Each row is one of 7 calcium-doped crystals that contain oxygen. The columns give change in volume per atom and distance to the site's neighbours. Every value was calculated with r2SCAN+rVV10, using the unnamed plane-wave code.

| crystal | crystal structure | defect | change in volume (%) | mean distance to neighbours (Å) |
|---|---|---|---|---|
| Ba4Zr3O10 | I4/mmm | Ca-doped, cell of 34 atoms | −1.639 | 2.77 |
| SrLu2O4 | Cmcm | Ca-doped, cell of 28 atoms | −1.293 | 2.48 |
| LiLa2FeO6 | R-3 | Ca-doped, cell of 40 atoms | −0.656 | 2.62 |
| YTaO4 | C2/c | Ca-doped, cell of 24 atoms | 0.610 | 2.41 |
| La2MgMnO6 | R-3 | Ca-doped, cell of 40 atoms | 2.916 | 2.17 |
| LiO | P6_3/mmc | Ca-doped, cell of 72 atoms | 3.428 | 2.24 |
| SrTiO3 | I4/mcm | Ca-doped, cell of 40 atoms | 3.971 | 2.17 |

Sorting by change in volume per atom roughly reverses the order by distance to the site's neighbours. The crystals with a larger change in volume per atom mostly show a smaller distance to the site's neighbours. Compare Ca-doped LiLa2FeO6 with Ca-doped SrLu2O4. The change in volume per atom of Ca-doped LiLa2FeO6 is larger, at −0.656 % against −1.293 %. The distance to the site's neighbours of Ca-doped LiLa2FeO6 is larger, at 2.62 Å against 2.48 Å. This breaks the trend.